### Mean nearest-neighbour distance and density of states near the Fermi level for a set of films with (11-20) faces that contain nitrogen

Values of mean nearest-neighbour distance and density of states near the Fermi level were computed with PBE in Quantum ESPRESSO for 14 films with (11-20) faces that contain nitrogen. They are listed below.

```
crystal          crystal structure                    film  mean nearest-neighbour distance (Å)  DOS within 0.2 eV of the Fermi level (states/eV per atom)
TiSiN2(11-20)                 R-3m                   4.2 Å                                 1.98                                                      0.527
Ti4CN3(11-20)                 R-3m                   7.5 Å                                 2.04                                                      0.406
RuMoN2(11-20)             P6_3/mmc                   7.2 Å                                 2.05                                                      0.576
TiWN2(11-20)                 P-3m1                   8.6 Å                                 2.07                                                      0.455
ZrTiN2(11-20)                P-6m2                   7.7 Å                                 2.08                                                      0.542
ScTiCN(11-20)                  R3m                   7.8 Å                                 2.09                                                      0.265
NbWCN(11-20)                  P3m1                   4.4 Å                                 2.09                                                      0.841
HfWN2(11-20)                 P-6m2                   5.5 Å                                 2.12                                                      0.199
Zr2Hf2N3(11-20)                R3m                   6.4 Å                                 2.12                                                      0.631
NbN(11-20)               NiAs type                  10.4 Å                                 2.13                                                      0.409
TaN(11-20)                       –  7 Å, Ta at the surface                                 2.15                                                      0.542
Ti2PN(11-20)                  R-3m                   7.9 Å                                 2.16                                                      0.557
ZrHf3N4(11-20)                R-3m                   4.8 Å                                 2.20                                                      0.678
Ca2N(11-20)                      –  9 Å, Ca at the surface                                 2.28                                                      0.342
```

A clear trend of the mean nearest-neighbour distance with the density of states near the Fermi level is not found for these crystals.